For 16 crystals of space group C2/m, heat capacity at 300 K and entropy at 298 K were calculated with PET-OMAD-S using UPET. The results are listed below.

| crystal | isobaric heat capacity at 300 K (J/(K·mol of atoms)) | entropy at 298 K (J/(K·mol of atoms)) |
|---|---|---|
| BaSrCd4As4 | 25 | 43.05 |
| YTlTeS | 25 | 44.69 |
| BaMg2BiAs | 24 | 39.51 |
| Mg3As2 | 24 | 32.13 |
| Na2LiY3S6 | 24 | 30.76 |
| La4SeSO4 | 23 | 30.98 |
| AlNi | 23 | 24.84 |
| NaLi2Rh3O6 | 20 | 17.96 |
| GaIn2Cu3O6 | 20 | 22.69 |
| In2Cu3RhO6 | 20 | 22.75 |
| Ga2InCu3O6 | 20 | 22.36 |
| Sc2GaCu3O6 | 20 | 21.93 |
| AlIn2Cu3O6 | 20 | 21.33 |
| InCu3Rh2O6 | 19 | 21.73 |
| AlGa2Cu3O6 | 19 | 20.04 |
| ScAlN2 | 18 | 13.47 |

At the top of the entropy at 298 K range is YTlTeS with 44.69 J/(K·mol of atoms). At the bottom is ScAlN2 with 13.47 J/(K·mol of atoms). In most pairs of crystals, the one with the higher heat capacity at 300 K also has the higher entropy at 298 K. NaLi2Rh3O6 and InCu3Rh2O6 run against this tendency. NaLi2Rh3O6 has the higher heat capacity at 300 K, 20 J/(K·mol of atoms) against 19 J/(K·mol of atoms), yet its entropy at 298 K is lower: 17.96 J/(K·mol of atoms) against 21.73 J/(K·mol of atoms). Of the crystals, 3 contain arsenic. Their entropy at 298 K averages 38.23 J/(K·mol of atoms), against 24.27 J/(K·mol of atoms) for the remainder.